# Calculated lattice parameter a and band gap for crystals of space group F-43m that contain hydrogen

The workflow computed lattice parameter a and band gap for 8 crystals of space group F-43m that contain hydrogen. It used PBEsol as the method and VASP 6.6.1 as the program. The results are collected in the following table.

| crystal | a (Å) | band gap (eV) |
|---|---|---|
| BaTiCuH6 | 7.55 | 0.00 |
| BaAlAuH6 | 7.67 | 0.00 |
| BaSrFeH6 | 7.59 | 1.03 |
| BaCaFeH6 | 7.44 | 1.12 |
| BaMgFeH6 | 7.23 | 1.34 |
| BaZnFeH6 | 7.15 | 1.36 |
| CaMgFeH6 | 6.64 | 1.51 |
| NaBH4 | 6.00 | 6.25 |

The data show an inverse tendency. A larger lattice parameter a generally comes with a smaller band gap. The tendency does not hold for every pair. For BaSrFeH6, the lattice parameter a is larger than for BaTiCuH6 (7.59 Å and 7.55 Å), but the band gap is larger (1.03 eV and 0.00 eV). The lattice parameter a ranges from 6.00 Å for NaBH4 to 7.67 Å for BaAlAuH6. The series BaMgFeH6 7.23 Å, BaCaFeH6 7.44 Å, BaSrFeH6 7.59 Å replaces one element by the next one down its group. Each step raises the lattice parameter a.